### Calculated band gaps for crystals that contain sulfur

Calculated values of band gaps follow for 9 crystals that contain sulfur. Method: PBE+D3. Program: ABINIT. Structures were not relaxed in these runs. They had been relaxed earlier with PBE. The mean atomic mass is not a calculated result. It follows from the formula.

<table>
<tr><th>crystal</th><th>band gap (eV)</th><th>mean atomic mass (u)</th></tr>
<tr><td>BeS (zinc blende)</td><td>3.153</td><td>20.54</td></tr>
<tr><td>Be4SeS3 (P-43m)</td><td>2.663</td><td>26.40</td></tr>
<tr><td>Ga2CS (P3m1)</td><td>0.998</td><td>45.88</td></tr>
<tr><td>AlInS3 (R3c)</td><td>1.388</td><td>47.60</td></tr>
<tr><td>Mg3Cd3Se2S4 (P3m1)</td><td>1.234</td><td>58.03</td></tr>
<tr><td>CdHgS2 (Pmn2_1)</td><td>0.180</td><td>94.28</td></tr>
<tr><td>CaCdHg6S8 (P-42m)</td><td>0.224</td><td>100.78</td></tr>
<tr><td>Cd3Hg3Se2S4 (P3m1)</td><td>0.000</td><td>102.10</td></tr>
<tr><td>HgS (wurtzite)</td><td>0.000</td><td>116.33</td></tr>
</table>

Sorting by band gap roughly reverses the order by mean atomic mass. A larger band gap mostly means a lower mean atomic mass. Compare AlInS3 and Ga2CS. Band gap: 1.388 eV and 0.998 eV. Mean atomic mass: 47.60 u and 45.88 u. So AlInS3 has the larger band gap but the higher mean atomic mass. Mean band gap: 0.101 eV for the 4 crystals that contain mercury, 1.887 eV for the rest.